**Lattice parameter c, basal-plane Drude plasma energy, basal-plane phonon-limited resistivity at 300 K and formation energy of crystals of space group P-4m2 that contain antimony**

This table gives calculated values of the lattice parameter c, basal-plane Drude plasma energy, basal-plane phonon-limited resistivity at 300 K and formation energy for 7 crystals of space group P-4m2 that contain antimony, obtained with PBEsol in the unnamed plane-wave code.

| crystal | c (Å) | basal-plane Drude plasma energy (eV) | basal-plane phonon-limited resistivity at 300 K (μΩ cm) | formation energy (eV/atom) |
|---|---|---|---|---|
| In2Cu2SnSb | 6.32 | 6.48 | 10 | 0.00 |
| In2Au2SnSb | 6.67 | 5.99 | 21 | −0.15 |
| In2Ni2SnSb | 6.16 | 5.16 | 13 | −0.19 |
| Zr2CuSb3 | 8.55 | 4.06 | 32 | −0.52 |
| Zr2AlSb3 | 8.67 | 4.35 | 20 | −0.64 |
| Zr2PdSb3 | 8.54 | 4.45 | 28 | −0.65 |
| Zr2GaSb3 | 8.66 | 4.49 | 20 | −0.65 |

In most of the table, where the basal-plane Drude plasma energy is higher, the basal-plane phonon-limited resistivity at 300 K is lower. Compare In2Au2SnSb (basal-plane Drude plasma energy 5.99 eV, basal-plane phonon-limited resistivity at 300 K 21 μΩ cm) with Zr2AlSb3 (basal-plane Drude plasma energy 4.35 eV, basal-plane phonon-limited resistivity at 300 K 20 μΩ cm). The basal-plane Drude plasma energy is higher for In2Au2SnSb, but the basal-plane phonon-limited resistivity at 300 K is higher, contrary to the tendency. Of the crystals listed, Zr2CuSb3 has the highest basal-plane phonon-limited resistivity at 300 K, 32 μΩ cm, and In2Cu2SnSb has the lowest, 10 μΩ cm.